**Computed effective electron masses across crystals that contain chlorine**

For 20 crystals that contain chlorine, we calculated effective electron masses with PBEsol, using FLEUR MaX-R8.1. The results are given in the following table. These calculations start from structures that had previously been relaxed with r2SCAN. The mean atomic mass listed in the table is not a calculated result. It follows directly from the chemical formula.

```
crystal            structure  electron mass (mₑ)  mean atomic mass (u)
CsGeCl3     cubic perovskite               0.155                    62
CsPbBrCl2             P4/mmm               0.212                    98
AgCl               rock salt               0.256                    72
NaAgCl2               P4/mmm               0.296                    50
NaCuCl2                 R-3m               0.331                    39
LiScAg2Cl6             Fm-3m               0.338                    48
RbAgCl2                P-3m1               0.358                    66
LiAgCl2                 R-3m               0.374                    46
KAgCl2                 P-3m1               0.375                    54
NaCl               rock salt               0.389                    29
K2BrCl                  R-3m               0.404                    48
LaTeCl                P4/nmm               0.428                   101
PbClF                 P4/nmm               0.430                    87
Li2HCl                  R-3m               0.458                    13
PbBrCl                P4/nmm               0.475                   108
Rb2PtCl6               Fm-3m               0.723                    64
RbICl2                  R-3m               0.899                    71
KICl2                   R-3m               0.939                    59
Cs2NaYCl6              Fm-3m               1.416                    59
K2NiCl4               P4/mmm               1.432                    40
```

The effective electron mass ranges from 0.155 mₑ for CsGeCl3 to 1.432 mₑ for K2NiCl4. For these crystals, knowing the mean atomic mass says little about the effective electron mass. AgCl and RbICl2 have nearly the same mean atomic mass (72 u and 71 u), but their effective electron mass differs clearly: 0.256 mₑ against 0.899 mₑ.